Ran 6 crystals that contain oxygen in VASP 6.6.1 with PBE+D3(BJ). The table lists the resulting density and density of states at the Fermi level.

```
crystal,structure,density (g/cm³),DOS at the Fermi level (states/eV per atom)
Ta2SeO3,P3m1,9.46,1.35
V2BrClO2,Pmm2,4.08,0.81
CuSnO2,P4mm,5.81,0.44
BaSnTeO2,P4/mmm,6.17,0.34
BaSnSeO2,P4/mmm,6.22,0.20
BaSnSO2,P4/mmm,5.86,0.14
```

In this table, density does not track density of states at the Fermi level in any visible way. One element changes down a group: BaSnSO2 0.14 states/eV per atom, BaSnSeO2 0.20 states/eV per atom, BaSnTeO2 0.34 states/eV per atom. Density of states at the Fermi level rises at each step.